## Table of formation energies for crystals of space group P2_1/m

The table lists the formation energies of 9 crystals of space group P2_1/m, calculated with PBE in SIESTA 5.4.2. The mean atomic mass column was determined from the composition alone and did not depend on the calculations.

| crystal | formation energy (eV/atom) | mean atomic mass (u) |
|---|---|---|
| In2AsP | -0.13 | 83.88 |
| NiPdGe2 | -0.31 | 77.59 |
| Ni4Si3Ge | -0.42 | 48.96 |
| CoNi3Si4 | -0.49 | 43.42 |
| Pd4Si3Ge | -0.50 | 72.82 |
| Pt4Si3Ge | -0.60 | 117.15 |
| Al3CoNi2 | -0.62 | 42.88 |
| CsAsH2O4 | -1.32 | 34.23 |
| Y2TiCuO6 | -2.86 | 38.52 |

The highest formation energy in the set belonged to In2AsP, at -0.13 eV/atom, while Y2TiCuO6 had the lowest formation energy, at -2.86 eV/atom. A tendency was seen for the formation energy to be higher in crystals with a higher mean atomic mass. An exception was Pt4Si3Ge, whose mean atomic mass of 117.15 u exceeded the 48.96 u of Ni4Si3Ge, while its formation energy of -0.60 eV/atom was lower than the -0.42 eV/atom of Ni4Si3Ge. Replacing one element by the next one down its group lowered the formation energy at every step: Ni4Si3Ge -0.42 eV/atom, Pd4Si3Ge -0.50 eV/atom, Pt4Si3Ge -0.60 eV/atom.